Computed bulk modulus, volume per atom and Young's modulus of crystals of space group Fmmm

The table that follows gives calculated values of bulk modulus, volume per atom and Young's modulus for 11 crystals of space group Fmmm. All calculations were run in MACE with MACE-MPA-0.

| crystal | bulk modulus (GPa) | volume per atom (Å³) | Young's modulus (GPa) |
|---|---|---|---|
| Cs3Rb3Br2O2 | 19 | 37.1 | 27.1 |
| Sr3CaAs2H2 | 39 | 25.2 | 61.6 |
| SrCa3As2H2 | 48 | 23.0 | 72.1 |
| Ta2Mo3 | 281 | 16.7 | 251.2 |
| TiTa2Al9 | 152 | 15.4 | 258.5 |
| Al2Co3Au3 | 150 | 14.3 | 151.9 |
| Al2Co3Ag3 | 126 | 14.3 | 140.5 |
| Al2Co3Cu3 | 152 | 11.7 | 174.9 |
| HfSiGe2Sn4O16 | 189 | 11.3 | 250.6 |
| FeCo7 | 178 | 11.1 | 209.6 |
| V2FeCo5N2 | 217 | 10.4 | 327.5 |

Within this set, Cs3Rb3Br2O2 shows the largest volume per atom and V2FeCo5N2 the smallest. Where the bulk modulus is higher, the volume per atom is usually smaller. Counter to this trend, the bulk modulus of Ta2Mo3 (281 GPa) is higher than that of Al2Co3Cu3 (152 GPa), and yet the volume per atom of Ta2Mo3 (16.7 Å³) is larger than that of Al2Co3Cu3 (11.7 Å³). Splitting the table, one finds a mean volume per atom of 12.4 Å³ among the 5 crystals that contain cobalt and of 21.4 Å³ among the others.